FLEUR was used to calculate the net spin moments per atom of 10 crystals of space group I4/mmm that contain iron with LDA (VWN), and the results were entered in the table. The geometries used here came from an earlier relaxation with PBE. The mean atomic mass listed for each crystal followed from its formula and was not computed.

| crystal | net moment per atom (μB) | mean atomic mass (u) |
|---|---|---|
| Fe | 0.00 | 55.84 |
| AlFe2W | 0.00 | 80.63 |
| AlFe2Mo | 0.00 | 58.66 |
| YFe2B2 | 0.19 | 44.44 |
| MgFe2B2 | 0.43 | 31.52 |
| LuFe2B2 | 0.50 | 61.66 |
| Fe2Ni | 1.83 | 56.79 |
| Fe6Co4NiPd | 1.99 | 61.33 |
| Fe4Co3Ni | 2.10 | 57.36 |
| Fe4Co | 2.31 | 56.46 |

Between the mean atomic mass and the net spin moment per atom, the table revealed no consistent tendency. The 3 crystals that contain cobalt had a mean net spin moment per atom of 2.13 μB, the others a mean of 0.42 μB.